# Table: elastic constant C11, elastic constant C44, longitudinal speed of sound and Debye temperature for crystals of space group P3m1

Below are 7 crystals of space group P3m1 with their elastic constant C11, elastic constant C44, longitudinal speed of sound and Debye temperature, each calculated in the unnamed plane-wave code using PBEsol.

```
crystal	C11 (GPa)	C44 (GPa)	longitudinal speed of sound (km/s)	elastic Debye temperature (K)
Cd3HgTe2Se2	64.75	12	3.18	157
Cu2AgRh	285.56	44	4.95	339
CuAgRu	314.34	57	5.03	333
MgZn2CdS4	98.30	20	5.05	298
HfCuN2	347.28	46	5.58	409
ZrHfNb2N4	544.26	144	7.39	623
TiNb4CN4	556.66	153	8.56	744
```

A higher longitudinal speed of sound mostly goes with a higher elastic constant C11. Not every pair follows the rule. The longitudinal speed of sound of MgZn2CdS4 is higher than that of Cu2AgRh, 5.05 km/s against 4.95 km/s, yet its elastic constant C11, 98.30 GPa, is lower than that of Cu2AgRh, 285.56 GPa. Averaged over the 3 crystals that contain nitrogen, the longitudinal speed of sound is 7.18 km/s. The others average 4.55 km/s.